**Comparing crystals of two elements by elastic constant C44 and electron–phonon coupling constant**

This page gives calculated elastic constant C44 and electron–phonon coupling constant for 8 crystals of two elements. The calculations were done in the unnamed code at the PBEsol level.

| crystal | C44 (GPa) | electron–phonon coupling λ |
|---|---|---|
| ScAu2 (I4/mmm) | 64 | 0.16 |
| LuNi2 (cubic Laves) | 76 | 0.18 |
| Ta3Mo5 (Im-3m) | 81 | 0.24 |
| CuRh3 (P-6m2) | 74 | 0.40 |
| IrRu5 (R32) | 197 | 0.42 |
| Ti2N (P-31m) | 86 | 0.51 |
| V7Rh (Im-3m) | 28 | 0.72 |
| CuIr2 (I4/mcm) | 81 | 1.57 |

For these crystals, knowing the elastic constant C44 tells you little about the electron–phonon coupling constant. The elastic constant C44 ranges from 28 GPa for V7Rh up to 197 GPa for IrRu5.